Band gap and ionisation energy of films that contain aluminium from calculation

Using GPAW 26.7.0 with PBE0@PBE, the band gap and ionisation energy were calculated for 8 films that contain aluminium, and the table below presents them side by side. The structures used here were not relaxed with the same method but had been relaxed beforehand with PBE.

| crystal | crystal structure | film | band gap (eV) | ionisation energy (eV) |
|---|---|---|---|---|
| TaAlO4(001) | C2/m | 6.2 Å | 6.963 | 8.5 |
| AlGaO3(100) | C2/m | 5.9 Å | 5.458 | 8.6 |
| AlN(110) | zinc blende | 6.2 Å | 4.433 | 7.1 |
| AlAgSeS(010) | Cc | 12.5 Å | 3.408 | 6.9 |
| InAlN2(010) | Pmc2_1 | 11.6 Å | 2.661 | 6.3 |
| AlGa2As3(010) | Imm2 | 18.3 Å | 2.274 | 5.8 |
| AlGaInP3(010) | Cm | 6.0 Å | 2.020 | 6.3 |
| AlGaInAs3(010) | Imm2 | 6.2 Å | 1.599 | 5.8 |

If we order the crystals by band gap, we see that those with a larger band gap mostly also have a higher ionisation energy, though not in every case. A counterexample is provided by TaAlO4(001), whose band gap of 6.963 eV is larger than the 5.458 eV of AlGaO3(100), while its ionisation energy (8.5 eV) is nevertheless lower than the 8.6 eV of AlGaO3(100). Averaged over the 3 crystals that contain indium, the ionisation energy comes to 6.1 eV. The remaining crystals give a mean of 7.4 eV.